# Electron affinity, band gap and ionisation energy for a set of films that contain gallium

The table below lists the electron affinity, band gap and ionisation energy of 10 films that contain gallium. All values were calculated with WC in GPAW 26.7.0. We took the structures as relaxed with r2SCAN and did not relax them again.

\begin{tabular}{lrrrrr}
\hline
crystal & crystal structure & film & electron affinity (eV) & band gap (eV) & ionisation energy (eV) \\
\hline
GaAlN2(100) & Pca2\_1 & 13.6 Å & 3.45 & 2.2 & 5.699 \\
Ga2InP3(110) & Cmc2\_1 & 7.7 Å & 3.76 & 1.8 & 5.545 \\
Ga2InAs2P(100) & Imm2 & 8.1 Å & 3.98 & 1.1 & 5.131 \\
GaIn2P3(010) & Imm2 & 12.1 Å & 3.92 & 1.1 & 5.026 \\
Ga5As2P3(100) & C2 & 17.5 Å & 3.71 & 1.1 & 4.760 \\
Ga5Sb3As2(100) & Imm2 & 8.4 Å & 3.80 & 0.8 & 4.622 \\
GaAs(110) & zinc blende & 10.1 Å & 4.21 & 0.7 & 4.939 \\
GaSb(10-10) & wurtzite & 7.5 Å & 4.07 & 0.5 & 4.602 \\
Ga2In3As5(100) & Imm2 & 6.3 Å & 4.47 & 0.5 & 4.969 \\
GaIn2SbAs2(010) & Imm2 & 19.3 Å & 4.26 & 0.3 & 4.550 \\
\hline
\end{tabular}

The electron affinity is largest for Ga2In3As5(100) (4.47 eV) and smallest for GaAlN2(100) (3.45 eV). The band gap and the electron affinity tend to move in opposite directions here: a larger band gap usually comes with a smaller electron affinity.

Compare Ga2InAs2P(100) with Ga5Sb3As2(100). Although Ga2InAs2P(100) has the larger band gap (1.1 eV versus 0.8 eV), its electron affinity of 3.98 eV is larger than the 3.80 eV of Ga5Sb3As2(100). The mean electron affinity is 4.07 eV for the 6 crystals that contain arsenic and 3.80 eV for all others.